## Calculated distance to the site's neighbours and substitution energy of point defects in crystals that contain silicon

For 13 point defects in crystals that contain silicon, the distance to the site's neighbours and substitution energy were calculated with PBE, using VASP 6.6.1. The results are gathered in the table below.

| crystal | crystal structure | defect | mean distance to neighbours (Å) | substitution energy (eV) |
|---|---|---|---|---|
| Si4GeC3 | P-43m | Sn-doped, cell of 32 atoms | 2.28 | 1.59 |
| SiGe | P-3m1 | B-doped, −1.2% biaxial strain in the (0001) plane, cell of 32 atoms | 2.12 | 0.50 |
| CrSi2 | P6_422 | Sn-doped, cell of 27 atoms | 2.63 | 2.62 |
| Ge2SiN4 | I-42d | C-doped, cell of 28 atoms | 1.89 | 2.39 |
| Si2Ge3SnN8 | Pm | Al-doped, cell of 28 atoms | 1.84 | −1.37 |
| Si3N4 | P31c | V-doped, cell of 28 atoms | 1.87 | 1.72 |
| TiVSi4 | P2_1/m | Cr-doped, cell of 24 atoms | 2.59 | 0.81 |
| Si3GeSn2N8 | Imm2 | Ga-doped, cell of 28 atoms | 2.00 | 1.68 |
| Zn3Si2GeN6 | P31m | Ga-doped, cell of 36 atoms | 2.00 | 1.10 |
| SiGeSn2O8 | Pmmm | Bi-doped, cell of 48 atoms | 2.19 | 3.07 |
| Be2SiGeAs4 | I-4 | Ga-doped, cell of 40 atoms | 2.46 | 0.14 |
| RuSi | P2_13 | Sb-doped, cell of 32 atoms | 2.82 | 2.21 |
| Mo3Si | Pm-3n | Al-doped, cell of 32 atoms | 2.77 | 0.22 |

The distance to the site's neighbours and the substitution energy seem to vary independently of each other in this table. The distance to the site's neighbours is almost the same for Al-doped Si2Ge3SnN8 and V-doped Si3N4, at 1.84 Å and 1.87 Å. Their substitution energies, −1.37 eV and 1.72 eV, differ clearly. The mean distance to the site's neighbours is 1.92 Å for the 5 crystals that contain nitrogen, and 2.48 Å for those that do not.

The defects are neutral, and their energies refer to atoms exchanged with the pure elements.